The minimum optical phonon frequency, mean nearest-neighbour distance and effective electron mass shown here for 13 crystals that contain zinc come from PBE+D3(BJ) calculations run in SIESTA 5.4.2. The mean atomic mass isn't a calculated result. It follows directly from the formula.

| crystal | structure | mean atomic mass (u) | min. optical phonon at Γ (cm⁻¹) | mean nearest-neighbour distance (Å) | electron mass (mₑ) |
|---|---|---|---|---|---|
| Zn2SeS | P3m1 | 60.4 | 48 | 2.3782 | 0.149 |
| MgZn3Te2S2 | P3m1 | 67.5 | 27 | 2.4873 | 0.137 |
| CaZn6CdS8 | P-42m | 50.1 | 49 | 2.3925 | 0.185 |
| CaZn3O4 | P-43m | 37.5 | 110 | 2.0274 | 0.253 |
| ZnHgS2 | P3m1 | 82.5 | 37 | 2.4019 | 0.085 |
| MgZn6CdS8 | P-42m | 49.1 | 63 | 2.3696 | 0.179 |
| Ba3ZnP2S | P4/mmm | 81.6 | 24 | 2.7373 | 0.392 |
| Zn3CdO4 | P-43m | 46.6 | 98 | 2.0135 | 0.094 |
| MgZn3Se4 | Pmm2 | 67.0 | 57 | 2.4886 | 0.120 |
| MgZn6O7 | Imm2 | 37.8 | 54 | 1.9870 | 0.183 |
| ZnSiN2 | R-3m | 30.4 | 118 | 1.9919 | 0.427 |
| ZnSn3O4 | Pmm2 | 60.7 | 57 | 2.1402 | 0.479 |
| Zn4SeS3 | P3m1 | 54.6 | 45 | 2.3357 | 0.168 |

ZnSiN2 comes out on top for minimum optical phonon frequency with 118 cm⁻¹, while Ba3ZnP2S sits at the bottom with 24 cm⁻¹. On the whole, a higher minimum optical phonon frequency goes along with a lower mean atomic mass in this table. MgZn3Se4 and Zn4SeS3 go against the trend. With 57 cm⁻¹ against 45 cm⁻¹, MgZn3Se4 has the higher minimum optical phonon frequency, yet its mean atomic mass of 67.0 u is higher than the 54.6 u of Zn4SeS3. On average, the minimum optical phonon frequency is 42 cm⁻¹ for the 7 crystals that contain sulfur and 82 cm⁻¹ for the rest.